On the lattice parameter a, density and formation energy of crystals of space group P-4m2 that contain tellurium

Calculations with MACE-MPA-0 in MACE 0.3.16 provide the lattice parameter a, density and formation energy of 14 crystals of space group P-4m2 that contain tellurium, which are set out in the table below. It should be kept in mind that the mean atomic mass is determined by the formula and is not an outcome of the calculations.

| crystal | a (Å) | mean atomic mass (u) | density (g/cm³) | formation energy (eV/atom) |
|---|---|---|---|---|
| Zr2FeBiTe2 | 3.930 | 117.08 | 8.460 | -0.44 |
| Zn3CdTe2O2 | 3.950 | 74.47 | 6.031 | -0.76 |
| La2MoSbTe2 | 4.211 | 125.12 | 6.891 | -0.72 |
| Zn2TeSe | 4.237 | 84.33 | 5.235 | -0.58 |
| ZnCoTe2 | 4.262 | 94.88 | 5.830 | -0.12 |
| Zn3CdTe2Se2 | 4.293 | 90.21 | 5.299 | -0.57 |
| Zn4Te3Se | 4.317 | 90.41 | 5.306 | -0.54 |
| MgNiTe2 | 4.427 | 84.55 | 4.863 | -0.36 |
| ZnCdTe2 | 4.524 | 108.25 | 5.420 | -0.48 |
| MgMnTe2 | 4.571 | 83.61 | 4.111 | -0.53 |
| MgCdTe2 | 4.661 | 97.98 | 4.553 | -0.69 |
| HgCdTe2 | 4.709 | 142.05 | 6.394 | -0.34 |
| Cs2K3LiTeO2 | 5.749 | 61.07 | 3.006 | -1.17 |
| Cs2K3AgTeO2 | 5.811 | 72.29 | 3.421 | -1.03 |

The largest lattice parameter a in the table is found for Cs2K3AgTeO2, namely 5.811 Å, and the smallest for Zr2FeBiTe2, namely 3.930 Å. Looking across the table, the density is mostly lower where the lattice parameter a is larger, even if this does not hold for every pair of crystals.

HgCdTe2 runs against this tendency: its lattice parameter a of 4.709 Å is larger than that of Zn2TeSe (4.237 Å), yet its density, 6.394 g/cm³, is higher than the 5.235 g/cm³ found for Zn2TeSe. For the 3 crystals that contain oxygen, the lattice parameter a averages 5.170 Å, whereas for the remaining crystals it averages 4.377 Å. Zr2FeBiTe2 and Zn3CdTe2O2 share almost the same lattice parameter a (3.930 Å as against 3.950 Å), and yet the density of Zr2FeBiTe2, 8.460 g/cm³, stands clearly apart from the 6.031 g/cm³ of Zn3CdTe2O2.